A table of band gaps for crystals of four elements

For 6 crystals of four elements, band gaps were computed with VASP at the r2SCAN+rVV10 level and are collected below. Prior to these calculations, the geometries were relaxed using PBE. The mean atomic mass is not a calculated result but follows from the formula.

| crystal | mean atomic mass (u) | band gap (eV) |
|---|---|---|
| La2TiRuO6 (P4/mmm) | 52.3 | 0.000 |
| BaCaZr2O6 (Pmm2) | 45.6 | 3.762 |
| TaPb2BiS6 (C2/m) | 99.7 | 0.685 |
| SnPbBiSb (R3m) | 164.2 | 0.000 |
| ScAl6InN8 (R-3m) | 27.1 | 1.756 |
| Ba2ZrHfSe6 (P-3m1) | 101.8 | 0.000 |

A higher mean atomic mass mostly goes with a smaller band gap, though not in every case. Compared with ScAl6InN8, BaCaZr2O6 has a higher mean atomic mass (45.6 u versus 27.1 u) and yet a larger band gap (3.762 eV versus 1.756 eV).